## Results for crystals that contain silver: formation energy and volume per atom

I ran PBE calculations in GPAW 26.7.0 for 11 crystals that contain silver, and the table gives their formation energy and volume per atom. Mean atomic masses are taken from the formulas and are not calculated results.

<table>
<tr><th>crystal</th><th>mean atomic mass (u)</th><th>formation energy (eV/atom)</th><th>volume per atom (Å³)</th></tr>
<tr><td>Al6Co3AgPt2 (P-3m1)</td><td>69.7</td><td>−0.5468</td><td>13.5</td></tr>
<tr><td>KAgBr2 (P-3m1)</td><td>76.7</td><td>−1.0744</td><td>30.5</td></tr>
<tr><td>Ag2Sb2Te3S3 (Cm)</td><td>93.8</td><td>−0.0168</td><td>29.8</td></tr>
<tr><td>ZnCd2Ag4Pd (R-3m)</td><td>103.5</td><td>−0.0801</td><td>17.7</td></tr>
<tr><td>BaAg2O2 (P-3m1)</td><td>77.0</td><td>−0.9143</td><td>18.0</td></tr>
<tr><td>Mg3Ag (Immm)</td><td>45.2</td><td>−0.1109</td><td>20.4</td></tr>
<tr><td>AgAu3 (Cu3Au type)</td><td>174.7</td><td>−0.0505</td><td>18.0</td></tr>
<tr><td>GaAgSeS (C2)</td><td>72.2</td><td>−0.4787</td><td>24.0</td></tr>
<tr><td>ScZn3Ag4 (Im-3m)</td><td>84.1</td><td>−0.0371</td><td>17.3</td></tr>
<tr><td>AgBiSe2 (P3m1)</td><td>118.7</td><td>−0.1587</td><td>32.5</td></tr>
<tr><td>Al2NiAgSn2 (P-6m2)</td><td>76.3</td><td>0.0724</td><td>19.9</td></tr>
</table>

Knowing the formation energy of a crystal in this set says little about its volume per atom. The largest volume per atom in the table belongs to AgBiSe2 (32.5 Å³), the smallest to Al6Co3AgPt2 (13.5 Å³).